The table lists the calculated maximum atomic spin moment and density of states near the Fermi level of 9 hydrogen interstitials. All values were obtained with PBEsol in VASP.

| crystal | crystal structure | defect | max. spin moment of an atom (μB) | DOS within 0.4 eV of the Fermi level (states/eV per atom) |
|---|---|---|---|---|
| Co2Ir | CdI2 type | H interstitial, cell of 28 atoms | 1.643 | 1.3 |
| Fe2B | I4/mcm | H interstitial, cell of 25 atoms | 1.733 | 0.8 |
| HfCo2 | cubic Laves | H interstitial, cell of 25 atoms | 0.393 | 1.2 |
| VO2 | P4_2/mnm | H interstitial, cell of 25 atoms | 1.161 | 0.5 |
| TiVO4 | P-42_1m | H interstitial, cell of 25 atoms | 1.156 | 0.4 |
| LuFe2 | cubic Laves | H interstitial, cell of 25 atoms | 1.720 | 0.9 |
| MnB2 | P6/mmm | H interstitial, cell of 25 atoms | 2.161 | 0.3 |
| CrO2 | P4_2/mnm | H interstitial, cell of 25 atoms | 2.193 | 0.3 |
| Ni8Ge | I4/mmm | H interstitial, cell of 28 atoms | 0.316 | 1.4 |

Where the maximum atomic spin moment is larger, the density of states near the Fermi level is mostly lower. Counter to this tendency, the density of states near the Fermi level of the H interstitial in LuFe2 (0.9 states/eV per atom) is higher than that of the H interstitial in TiVO4 (0.4 states/eV per atom), even though the maximum atomic spin moment of the H interstitial in LuFe2 is larger (1.720 μB vs 1.156 μB).